**Density of states near the Fermi level, mean nearest-neighbour distance and formation energy of crystals of three elements**

The table below lists density of states near the Fermi level, mean nearest-neighbour distance and formation energy for 7 crystals of three elements. These are calculated values, obtained with PBE using VASP 6.6.1. The mean atomic mass is listed for reference. It is fixed by the formula rather than computed.

| crystal | structure | DOS within 0.2 eV of the Fermi level (states/eV per atom) | mean atomic mass (u) | mean nearest-neighbour distance (Å) | formation energy (eV/atom) |
|---|---|---|---|---|---|
| Cd3SnTe4 | P4/mmm | 0.286 | 121 | 3.055 | -0.2865 |
| LuMgZn2 | Heusler | 0.340 | 83 | 2.919 | -0.3080 |
| TiMoSi2 | Pmc2_1 | 0.768 | 50 | 2.497 | -0.4970 |
| Sb4P3Cl3 | Cm | 0.422 | 69 | 2.465 | -0.1800 |
| Al3Ni2Cu3 | P-6m2 | 0.489 | 49 | 2.399 | -0.2777 |
| ZnCo3Si5 | P3m1 | 0.488 | 43 | 2.314 | -0.3441 |
| HfCrN2 | Pmm2 | 0.244 | 65 | 2.134 | -0.8785 |

In most cases, a crystal whose mean nearest-neighbour distance is larger also has a mean atomic mass that is higher. Al3Ni2Cu3 and HfCrN2 are a case where the trend breaks. Although Al3Ni2Cu3 has the larger mean nearest-neighbour distance, at 2.399 Å versus 2.134 Å, its mean atomic mass is lower, at 49 u versus 65 u.